## Calculated volume per atom and minimum direct gap of crystals of 5 elements

Take 10 crystals of 5 elements. Their volume per atom and minimum direct gap, as listed below, were obtained from PBEsol calculations in VASP 6.6.1.

| crystal | structure | volume per atom (Å³) | minimum direct gap (eV) |
|---|---|---|---|
| ZnBeCd4Te4Se2 | P3m1 | 29.19 | 0.26 |
| Sc2AlGaS5O | Cm | 18.18 | 0.63 |
| Zn2Cu4SiGeS8 | C2 | 17.90 | 0.91 |
| K4AgAuSbP | Cm | 30.23 | 1.10 |
| KSrHfBiO6 | F-43m | 14.06 | 1.59 |
| KBaTiNbO6 | F-43m | 12.60 | 1.62 |
| KLaZrHfO6 | F-43m | 13.82 | 2.76 |
| BaSrZrHfO6 | R-3m | 14.24 | 3.36 |
| BaSrHfSnO6 | P4_2/mmc | 13.90 | 3.47 |
| SrCaHfSnO6 | I-4 | 12.98 | 4.12 |

Now compare the volume per atom with the minimum direct gap. Crystals whose volume per atom is larger mostly have a smaller minimum direct gap. This is a tendency, not a strict rule. Compare BaSrHfSnO6 with KBaTiNbO6. The volume per atom is 13.90 Å³ for BaSrHfSnO6 and 12.60 Å³ for KBaTiNbO6. The minimum direct gap is 3.47 eV for BaSrHfSnO6 and 1.62 eV for KBaTiNbO6. So here the trend breaks, since the minimum direct gap of BaSrHfSnO6 is larger. In the table, SrCaHfSnO6 has the largest minimum direct gap. That value is 4.12 eV. At the other end sits ZnBeCd4Te4Se2, with 0.26 eV. KSrHfBiO6 and BaSrHfSnO6 almost match in volume per atom: 14.06 Å³ against 13.90 Å³. In minimum direct gap they differ clearly: 1.59 eV against 3.47 eV. We should keep in mind that not all of these crystals may be makeable. Calculations of this kind cannot show that. Some exist only on paper.